## Table of band gap, electron affinity and ionisation energy for films with (100) faces that contain oxygen

Below are 10 films with (100) faces that contain oxygen. The band gap, electron affinity and ionisation energy in the table come from HSE06@PBE calculations run in GPAW 26.7.0. All geometries come from an earlier relaxation with PBE.

| crystal | crystal structure | film | band gap (eV) | electron affinity (eV) | ionisation energy (eV) |
|---|---|---|---|---|---|
| Ga2O3(100) | C2/m | 18.2 Å | 3.7 | 4.697 | 8.38 |
| SnCO4(100) | I-4 | 7.3 Å | 4.2 | 5.218 | 9.40 |
| MgO(100) | P4_2/mnm | 13.9 Å | 4.5 | 2.324 | 6.83 |
| ZrGeO4(100) | I-4m2 | 3.9 Å | 4.9 | 4.138 | 8.99 |
| ZrO2(100) | Pca2_1 | 10.6 Å | 5.6 | 2.680 | 8.32 |
| ZrHfO4(100) | I-4m2 | 8.0 Å | 5.9 | 2.095 | 7.95 |
| Al2O3(100) | – | 12 Å, Al at the surface | 6.0 | 2.243 | 8.29 |
| SiGeO4(100) | C2 | 4.2 Å | 6.1 | 3.499 | 9.55 |
| CsClO3(100) | Pmn2_1 | 9.8 Å | 6.5 | 0.836 | 7.33 |
| CO2(100) | P4_12_12 | 8.2 Å | 7.3 | 3.466 | 10.78 |

Of all entries, SnCO4(100) has the largest electron affinity (5.218 eV), while the electron affinity of CsClO3(100) is smallest (0.836 eV). There is a tendency for the electron affinity to be larger where the ionisation energy is higher. CO2(100) and Ga2O3(100) go against this: the ionisation energy of CO2(100) is higher (10.78 eV against 8.38 eV), yet its electron affinity is smaller (3.466 eV against 4.697 eV). Compare Ga2O3(100) and Al2O3(100): almost equal in ionisation energy (8.38 eV vs. 8.29 eV), yet the electron affinity differs clearly (4.697 eV vs. 2.243 eV).